# Crystals of space group P3m1 compared by band gap, effective hole mass and formation energy

Here we look at 7 crystals of space group P3m1. For each one, the band gap, effective hole mass and formation energy were computed with PBEsol, using VASP, and the results are collected in the table.

\begin{tabular}{lrrr}
\hline
crystal & band gap (eV) & hole mass (mₑ) & formation energy (eV/atom) \\
\hline
LaSc3O6 & 3.231 & 1.37 & -3.44 \\
Mg8SeS7 & 2.676 & 0.71 & -1.39 \\
BaTiSe3 & 0.496 & 0.82 & -1.24 \\
YSc3Al4In4N12 & 1.594 & 0.71 & -0.97 \\
Mg3HgTe2SeS & 0.506 & 0.21 & -0.83 \\
MgZnPI & 0.770 & 0.51 & -0.45 \\
B3Sb2P & 0.387 & 0.23 & 0.24 \\
\hline
\end{tabular}

A crystal with a larger effective hole mass will, more often than not, have a lower formation energy. Not every pair follows this rule. BaTiSe3 has a larger effective hole mass than Mg8SeS7 (0.82 mₑ against 0.71 mₑ), yet its formation energy is higher: −1.24 eV/atom against −1.39 eV/atom. Scanning the effective hole mass column, you will find the largest value for LaSc3O6, at 1.37 mₑ, and the smallest for Mg3HgTe2SeS, at 0.21 mₑ.